**Comparing densities in crystals of space group F-43m**

Using Quantum ESPRESSO with PBE, the densities were calculated for 10 crystals of space group F-43m. The table below shows what came out. The mean atomic mass is given for reference. It follows from the formula and is not something the calculations produce.

```
crystal,mean atomic mass (u),density (g/cm³)
GaNiCuPt,96.76,12.2
HfPd5,118.43,11.9
CoCu2Au,95.75,11.8
AlCu2Au,87.76,10.3
TiAlWMo,88.66,9.4
YMgScOs,87.10,7.1
CuRu2P2I2,83.06,6.4
SrCaFePbO6,48.67,6.1
BaCaYNbO6,45.52,5.1
SiPbO4,49.88,3.3
```

The density and the mean atomic mass tend to go together here. In most cases, a crystal whose density is higher also has a mean atomic mass that is higher, although there can be exceptions. GaNiCuPt does not follow this pattern. Its density of 12.2 g/cm³ is higher than the 11.9 g/cm³ of HfPd5, yet its mean atomic mass, 96.76 u, is lower than that of HfPd5 (118.43 u).

Of all the crystals in the table, GaNiCuPt has the highest density, at 12.2 g/cm³, and SiPbO4 has the lowest density, at 3.3 g/cm³. If we pick out the 3 crystals that contain oxygen, their mean density comes to 4.8 g/cm³. The others have a mean density of 9.9 g/cm³.